### Results for band gaps of crystals that contain gallium

This table contains 11 crystals that contain gallium. Their band gaps were computed in GPAW 26.7.0 with rSCAN. The crystal structures had been relaxed with r2SCAN before these calculations were made. Unlike the other columns, the mean atomic mass follows directly from the formula.

| crystal | mean atomic mass (u) | band gap (eV) |
|---|---|---|
| YGa3 (Cu3Au type) | 74.52 | 0.0 |
| GaInAs2 (P4/mmm) | 83.60 | 0.0 |
| GaAs (rock salt) | 72.32 | 0.0 |
| GaIn5N6 (P3m1) | 60.66 | 0.2 |
| GaInSe2 (I222) | 85.62 | 0.2 |
| Al2GaP2N (P3m1) | 33.27 | 0.6 |
| GaAs (wurtzite) | 72.32 | 1.0 |
| Ga2AsP (Cm) | 61.34 | 1.4 |
| GaAl3As4 (P-43m) | 56.29 | 1.5 |
| Al2GaInP4 (Pm) | 45.30 | 1.8 |
| ScAl2GaIn2N6 (Cm) | 40.19 | 2.0 |

Among the crystals, 4 contain aluminium. Their mean band gap is 1.5 eV, against 0.4 eV for the remainder. Crystals with a larger band gap tend to have a lower mean atomic mass.

One exception is given by GaAl3As4, whose band gap (1.5 eV) is larger than that of Al2GaP2N (0.6 eV) while its mean atomic mass (56.29 u) is higher than that of Al2GaP2N (33.27 u). A further exception is found for GaInSe2 and GaAs (rock salt): the band gap of GaInSe2 is larger (0.2 eV against 0.0 eV), yet its mean atomic mass is higher (85.62 u against 72.32 u).